### Point defects in crystals that contain aluminium: calculated distance to the site's neighbours and change in volume per atom

The table below lists the distance to the site's neighbours and change in volume per atom of 9 point defects in crystals that contain aluminium. I calculated all values with EAM in LAMMPS 22 Jul 2025.

\begin{tabular}{lrrrr}
\hline
crystal & crystal structure & defect & mean distance to neighbours (Å) & change in volume (\%) \\
\hline
Al2Ni3Pt3 & Pmmm & 25\% Fe, +2.4\% biaxial strain in the (001) plane & 2.588 & -2.8 \\
Al4CuPt3 & R3 & Co-doped, cell of 32 atoms & 2.592 & -0.1 \\
AlPt & P2\_13 & Co-doped, cell of 64 atoms & 2.600 & -0.4 \\
AlNi & R-3m & 6.25\% Co & 2.607 & 0.7 \\
Al3Cu4Ag3 & P3m1 & 25\% Pt & 2.741 & 0.1 \\
Al4Cu & I4/mmm & Fe-doped, cell of 25 atoms & 2.749 & -0.1 \\
TaAl3 & Cu3Au type & Cu-doped, cell of 32 atoms & 2.827 & 2.4 \\
Al & fcc & 1.85\% Pb & 3.012 & 2.5 \\
Mg5Al3 & Amm2 & Pb-doped, cell of 64 atoms & 3.157 & 1.1 \\
\hline
\end{tabular}

Of all the crystals here, Pb-doped Mg5Al3 has the largest distance to the site's neighbours (3.157 Å), while Al2Ni3Pt3 with 25% Fe has the smallest (2.588 Å). A larger change in volume per atom usually goes with a larger distance to the site's neighbours here. Compare AlNi with 6.25% Co with Fe-doped Al4Cu. Although AlNi with 6.25% Co has the larger change in volume per atom, 0.7 % against -0.1 %, its distance to the site's neighbours of 2.607 Å is smaller than that of Fe-doped Al4Cu, 2.749 Å. Of the crystals in the table, 3 contain platinum. Their mean distance to the site's neighbours is 2.593 Å, while the others average 2.849 Å.